Calculated formation energy and mean nearest-neighbour distance for crystals that contain tin

The table below lists the formation energy and mean nearest-neighbour distance of 10 crystals that contain tin, calculated with rev-vdW-DF2 in VASP 6.6.1.

```
crystal      structure  formation energy (eV/atom)  mean nearest-neighbour distance (Å)
Nb2Si3Sn2C3       P3m1                        0.41                               2.1129
Sn2SbAsTe4S       C2/m                       −0.22                               2.9386
Pt2SnTe6         P-3m1                       −0.30                               2.8237
ZnSnS2            Imma                       −0.39                               2.4963
SnSe              Cmcm                       −0.47                               2.7410
Ge4Sn4SeS7          P1                       −0.48                               2.5197
MgSn2Se3        P4/nmm                       −0.51                               2.7851
Sn2SeS          P2_1/c                       −0.53                               2.6936
TiSn2Se2S4        P3m1                       −0.72                               2.5708
Ti2Sn2SeS7        P3m1                       −0.92                               2.5230
```

The formation energy does not follow the mean nearest-neighbour distance in any obvious pattern here. The smallest mean nearest-neighbour distance belongs to Nb2Si3Sn2C3, at 2.1129 Å. The largest belongs to Sn2SbAsTe4S, at 2.9386 Å.